## Results for phosphorus-doped crystals: substitution energy and density of states near the Fermi level

The table below lists substitution energy and density of states near the Fermi level for 12 phosphorus-doped crystals, all calculated with r2SCAN in VASP 6.6.1.

| crystal | crystal structure | defect | substitution energy (eV) | DOS within 0.4 eV of the Fermi level (states/eV per atom) |
|---|---|---|---|---|
| Hf8N5 | P-4m2 | P-doped, cell of 26 atoms | 3.1 | 0.4 |
| ZrTe | WC type | P-doped, cell of 36 atoms | −0.5 | 0.3 |
| Cu2GeSe3 | Imm2 | P-doped, cell of 30 atoms | 0.6 | 0.2 |
| Nb4WCN4 | P3m1 | P-doped, cell of 40 atoms | 0.9 | 0.2 |
| Cu3SbSe4 | Pmn2_1 | P-doped, cell of 32 atoms | 0.6 | 0.3 |
| HfTi7N4 | Amm2 | P-doped, cell of 24 atoms | 2.6 | 0.5 |
| PdAs2 | Pa-3 | P-doped, cell of 24 atoms | 0.0 | 0.2 |
| Re3SnTe4S4 | R3m | P-doped, cell of 48 atoms | 0.7 | 0.4 |
| Mo3B2 | P4/mbm | P-doped, cell of 30 atoms | 0.9 | 0.5 |
| IrO2 | Pa-3 | P-doped, cell of 24 atoms | 1.7 | 0.6 |
| Ta3Nb3B4C2 | P-3m1 | P-doped, cell of 36 atoms | 0.7 | 0.3 |
| Si4Ge3C | R3m | P-doped, cell of 32 atoms | 0.0 | 0.1 |

There is a clear tendency in the table for a higher density of states near the Fermi level to come with a higher substitution energy. Look at P-doped ZrTe and P-doped Cu2GeSe3 to see that the rule is not strict: P-doped ZrTe has a higher density of states near the Fermi level (0.3 states/eV per atom against 0.2 states/eV per atom), but a lower substitution energy (−0.5 eV against 0.6 eV). Likewise, when we compare P-doped Cu3SbSe4 with P-doped Nb4WCN4, we see a higher density of states near the Fermi level for P-doped Cu3SbSe4 (0.3 states/eV per atom vs. 0.2 states/eV per atom) together with a lower substitution energy (0.6 eV vs. 0.9 eV). Averaged over the 3 crystals that contain nitrogen, the substitution energy is 2.2 eV, compared with 0.5 eV for the rest. At one end of the substitution energy range we find P-doped Hf8N5 with 3.1 eV, and at the other end P-doped ZrTe with −0.5 eV. A note on conventions: the defects are neutral, and atoms are exchanged with the pure elements.